# Niobium-doped crystals: density of states near the Fermi level and substitution energy

For 13 niobium-doped crystals, we calculated the density of states near the Fermi level and substitution energy with r2SCAN in GPAW, and the results are gathered in the table below.

```
crystal   crystal structure                      defect  DOS within 0.4 eV of the Fermi level (states/eV per atom)  substitution energy (eV)
Hf4C3N                Pm-3m  Nb-doped, cell of 32 atoms                                                        0.2                       0.9
Cu                      fcc  Nb-doped, cell of 27 atoms                                                        0.4                       1.5
TaSiC2                 P3m1  Nb-doped, cell of 36 atoms                                                        0.4                       0.1
TaW2MoN4              P-3m1  Nb-doped, cell of 32 atoms                                                        0.4                      -0.3
Ta2Si                I4/mcm  Nb-doped, cell of 24 atoms                                                        0.6                      -0.1
TaSiAs               P4/nmm  Nb-doped, cell of 24 atoms                                                        0.2                      -0.3
V2AlC              P6_3/mmc  Nb-doped, cell of 32 atoms                                                        0.5                       0.2
TiMoC2                 R-3m  Nb-doped, cell of 28 atoms                                                        0.3                      -1.3
RuO2               P4_2/mnm  Nb-doped, cell of 24 atoms                                                        0.6                      -5.1
TiTaAl6                Cmmm  Nb-doped, cell of 32 atoms                                                        0.3                      -0.4
HfTiN2               P4/mmm  Nb-doped, cell of 32 atoms                                                        0.4                       1.3
HfTa2C3                Immm  Nb-doped, cell of 30 atoms                                                        0.3                       0.1
TiMoN2             P6_3/mmc  Nb-doped, cell of 32 atoms                                                        0.4                      -1.7
```

The highest substitution energy in the table belongs to Nb-doped Cu (1.5 eV). The lowest substitution energy belongs to Nb-doped RuO2 (-5.1 eV). Knowing the substitution energy of a crystal here tells us little about its density of states near the Fermi level.

We treat the defects as neutral, and we take the pure elements as the reservoir for atoms that are added or removed.